What follows is a table of formation energy and maximum atomic spin moment for 13 crystals of space group P1, computed with VASP at the PBE+U level.

| crystal | formation energy (eV/atom) | max. spin moment of an atom (μB) |
|---|---|---|
| InFeMo2O8 | -1.95 | 3.75 |
| V4Zn2O9 | -2.27 | 1.88 |
| RbV3P5O19 | -2.66 | 1.03 |
| CoBi3O6 | -1.46 | 2.67 |
| Ca4Cr3MoO12 | -2.70 | 2.84 |
| LiNiIrO4 | -1.37 | 1.79 |
| Sr4CrMo2O12 | -2.68 | 2.08 |
| Ba3Sr2V5O14 | -2.88 | 2.10 |
| Cs4SrCo3F12 | -2.92 | 2.79 |
| Mn5CrO8 | -2.11 | 4.56 |
| KMnSiO4 | -2.52 | 3.81 |
| V8TlO13 | -2.38 | 1.88 |
| Mg8CoNiO10 | -2.63 | 2.70 |

The maximum atomic spin moment is largest for Mn5CrO8, with 4.56 μB, and smallest for RbV3P5O19, with 1.03 μB. There is no evident connection between the maximum atomic spin moment and the formation energy of the crystals listed here. The 4 crystals that contain vanadium have a mean maximum atomic spin moment of 1.72 μB, compared with 3.00 μB for the rest.